Table of maximum atomic spin moment, density of states near the Fermi level and degree of spin polarisation near the Fermi level for crystals of four elements

Using CP2K 2026.2 with PBE, we calculated the maximum atomic spin moment, density of states near the Fermi level and degree of spin polarisation near the Fermi level of 10 crystals of four elements. Here are the numbers. We took structures that had already been relaxed with PBEsol. The mean atomic mass is not a calculated result. It follows directly from the formula.

```
crystal      structure  max. spin moment of an atom (μB)  mean atomic mass (u)  DOS within 0.2 eV of the Fermi level (states/eV per atom)  degree of spin polarisation (%)
Sc2CoSnO6        P-6m2                               2.7                 36.35                                                        0.2                               70
AlFe2BiO6         C2/m                               2.2                 44.36                                                        0.3                               14
La2GaRuO6         I4/m                               0.8                 54.46                                                        0.5                               97
La2TiVS6         Fm-3m                               1.7                 56.90                                                        0.4                               25
La2InRuO6         I4/m                               0.8                 58.97                                                        0.5                               99
Ga2NiSe2S2          C2                               1.1                 60.03                                                        0.4                               75
LaCrAsO         P4/nmm                               2.6                 70.46                                                        0.3                               34
Mn3In2Ru3C2       P4mm                               3.0                 72.17                                                        0.6                               24
LaCrBiO         P4/nmm                               3.3                103.97                                                        0.5                               12
MnAg2GeTe4       I-42m                               4.5                106.71                                                        0.3                               32
```

The mean maximum atomic spin moment is 1.5 μB for the group of 3 crystals that contain ruthenium, against 2.6 μB outside that group. The maximum atomic spin moment and the degree of spin polarisation near the Fermi level mostly move in opposite directions here. A crystal with a larger maximum atomic spin moment usually has a lower degree of spin polarisation near the Fermi level. The trend does not hold for Sc2CoSnO6 and La2TiVS6. The maximum atomic spin moment is 2.7 μB for Sc2CoSnO6 and 1.7 μB for La2TiVS6, while the degree of spin polarisation near the Fermi level is 70 % for Sc2CoSnO6, which is higher than the 25 % of La2TiVS6. A further exception shows up for MnAg2GeTe4 and AlFe2BiO6. With 4.5 μB against 2.2 μB, MnAg2GeTe4 has the larger maximum atomic spin moment of the two, while its degree of spin polarisation near the Fermi level (32 %) is higher than that of AlFe2BiO6 (14 %).